For 10 crystals of space group P3m1 that contain phosphorus I calculated formation energy and volume per atom with PBEsol+D3(BJ). The runs were done in GPAW 26.7.0, and the results are in the table. The mean atomic mass is not a calculated result. It follows directly from the formula.

\begin{tabular}{lrrr}
\hline
crystal & mean atomic mass (u) & formation energy (eV/atom) & volume per atom (Å³) \\
\hline
B3AsP2 & 28.22 & -0.29 & 11.983 \\
B3SbAsP & 43.35 & 0.06 & 13.920 \\
Al2GaSbP2 & 51.23 & -0.23 & 22.584 \\
Al3SbAsP & 51.43 & -0.25 & 23.363 \\
Ga3AsP2 & 57.67 & -0.31 & 20.854 \\
Cu2PI & 71.24 & 0.11 & 20.470 \\
Ga3SbAsP & 72.80 & -0.18 & 23.288 \\
GaIn5As3P3 & 80.13 & -0.15 & 25.046 \\
AlIn2Sb2P & 88.52 & -0.06 & 28.433 \\
In3SbAsP & 95.35 & -0.06 & 28.174 \\
\hline
\end{tabular}

As a rule, mean atomic mass and volume per atom go up together here: a higher mean atomic mass mostly comes with a larger volume per atom. The tendency breaks for Cu2PI and Al2GaSbP2. Although the mean atomic mass of Cu2PI (71.24 u) is higher than that of Al2GaSbP2 (51.23 u), the volume per atom of Cu2PI (20.470 Å³) is smaller than that of Al2GaSbP2 (22.584 Å³). The volume per atom of AlIn2Sb2P is the largest in the set (28.433 Å³), and that of B3AsP2 is the smallest (11.983 Å³). For B3SbAsP 13.920 Å³, Al3SbAsP 23.363 Å³, Ga3SbAsP 23.288 Å³, In3SbAsP 28.174 Å³, where one element moves down its group, volume per atom changes direction along the way.